### Density, minimum direct gap and mean nearest-neighbour distance for a set of crystals of three elements

The following 8 crystals of three elements were calculated with AM05+U in VASP, and the table gives their density, minimum direct gap and mean nearest-neighbour distance.

| crystal | density (g/cm³) | minimum direct gap (eV) | mean nearest-neighbour distance (Å) |
|---|---|---|---|
| MgZnO2 (P4/mmm) | 5.5 | 3.263 | 2.0956 |
| Sr3CaO4 (Pm-3m) | 4.7 | 3.242 | 2.5367 |
| Li3NbS4 (P-43m) | 1.8 | 3.052 | 2.3750 |
| ZrTiO4 (Cmmm) | 4.8 | 2.548 | 1.9997 |
| NaCoO2 (R-3m) | 5.1 | 2.423 | 2.0225 |
| Hf3TiO8 (Cmmm) | 9.6 | 2.111 | 2.1344 |
| ZnGeO3 (Amm2) | 4.3 | 1.738 | 1.8147 |
| WMoO6 (P4/mmm) | 5.7 | 0.353 | 1.8960 |

The largest mean nearest-neighbour distance in the table belongs to Sr3CaO4 (2.5367 Å), the smallest to ZnGeO3 (1.8147 Å). The mean nearest-neighbour distance and the minimum direct gap broadly rise together: a larger mean nearest-neighbour distance usually comes with a larger minimum direct gap. A counterexample is Li3NbS4 against MgZnO2: its mean nearest-neighbour distance is larger (2.3750 Å against 2.0956 Å), but its minimum direct gap of 3.052 eV is smaller than the 3.263 eV of MgZnO2.